Results for films that contain carbon: minimum direct gap and mean nearest-neighbour distance

The table below holds the minimum direct gap and mean nearest-neighbour distance of 17 films that contain carbon, obtained from r2SCAN calculations performed in VASP.

```
crystal         crystal structure    film  minimum direct gap (eV)  mean nearest-neighbour distance (Å)
CO2(100)                 P4_12_12   4.0 Å                     5.37                               1.2426
NaCNO(11-20)                  R3m   5.2 Å                     5.05                               1.4726
CsCSN(100)                   Pnma  15.9 Å                     4.85                               1.7909
KCSN(010)                    Pbcm   9.9 Å                     4.78                               1.7060
LiC(100)                     Immm   9.1 Å                     3.80                               1.7119
CaCN2(11-20)                 R-3m   7.4 Å                     3.67                               1.5139
MgC2(001)                  I4/mmm   8.4 Å                     3.10                               1.5678
SrC2(110)                  I4/mmm  14.6 Å                     2.29                               1.7634
CaC2(110)                  I4/mmm  13.5 Å                     2.02                               1.6954
HfSi2C3(110)               Cmc2_1   5.0 Å                     1.44                               1.8748
Cs2PtC2(11-20)              P-3m1   5.8 Å                     1.31                               2.1447
Al4CO4(010)                Cmc2_1   8.6 Å                     0.86                               1.7558
Ge5C(11-20)                  P3m1   3.8 Å                     0.85                               2.1487
Si3C(11-20)                  P3m1   8.4 Å                     0.60                               1.9831
TiTaAl2C4(010)               C2/m   6.2 Å                     0.43                               2.0533
Ge3C2(110)                   Imm2   8.1 Å                     0.41                               2.0185
NbSiC2(11-20)                 R3m   6.4 Å                     0.36                               1.8863
```

CO2(100) has the largest minimum direct gap in the table at 5.37 eV, while NbSiC2(11-20) has the smallest at 0.36 eV. A larger mean nearest-neighbour distance mostly goes with a smaller minimum direct gap. Compared with CaC2(110), CsCSN(100) has a larger mean nearest-neighbour distance, 1.7909 Å against 1.6954 Å, and nevertheless a larger minimum direct gap, 4.85 eV against 2.02 eV. A mean minimum direct gap of 4.59 eV is found for the 4 crystals that contain nitrogen, against 1.76 eV for all others. The mean nearest-neighbour distance of CsCSN(100), 1.7909 Å, is close to that of Al4CO4(010), 1.7558 Å. Their minimum direct gaps, 4.85 eV and 0.86 eV, are not.